Crystals of three elements: band gap, density and mean nearest-neighbour distance

Calculations with r2SCAN in VASP gave the band gap, density and mean nearest-neighbour distance of the 15 crystals of three elements in this table.

| crystal | structure | band gap (eV) | density (g/cm³) | mean nearest-neighbour distance (Å) |
|---|---|---|---|---|
| MgCN2 | P6_3/mmc | 4.1 | 2.47 | 1.467 |
| AlPO4 | P2_1 | 6.3 | 2.20 | 1.554 |
| TaNbO5 | Pmn2_1 | 2.6 | 6.02 | 1.877 |
| CoNi2B3 | Cmcm | 0.0 | 7.41 | 1.928 |
| CuBiO2 | Pma2 | 1.1 | 7.63 | 1.970 |
| VSbC2 | P6_3mc | 0.0 | 5.88 | 2.036 |
| Ta3W2N5 | Amm2 | 0.0 | 15.39 | 2.211 |
| Nb4SiC3 | P6_3/mmc | 0.0 | 7.20 | 2.271 |
| AlCuS2 | I-42d | 2.3 | 3.50 | 2.272 |
| Al3InS6 | Cm | 1.8 | 3.19 | 2.296 |
| CoNi2Cu2 | R3m | 0.0 | 9.21 | 2.469 |
| Al2RhRu | Heusler | 0.0 | 8.13 | 2.577 |
| MgSiSb2 | R3m | 0.0 | 3.98 | 2.614 |
| RbAgCl2 | P-3m1 | 3.1 | 4.01 | 2.926 |
| Tl2SnI6 | Fm-3m | 0.2 | 5.74 | 3.124 |

The density of MgSiSb2, 3.98 g/cm³, is close to that of RbAgCl2, 4.01 g/cm³. The band gap is not: 0.0 eV for MgSiSb2, 3.1 eV for RbAgCl2. Crystals with a higher density mostly have a smaller band gap. Compare CuBiO2 and MgSiSb2: CuBiO2 has the higher density (7.63 g/cm³, 3.98 g/cm³), but the larger band gap (1.1 eV, 0.0 eV). Averaged over the 3 crystals that contain oxygen, the band gap is 3.3 eV, against 1.0 eV for the others.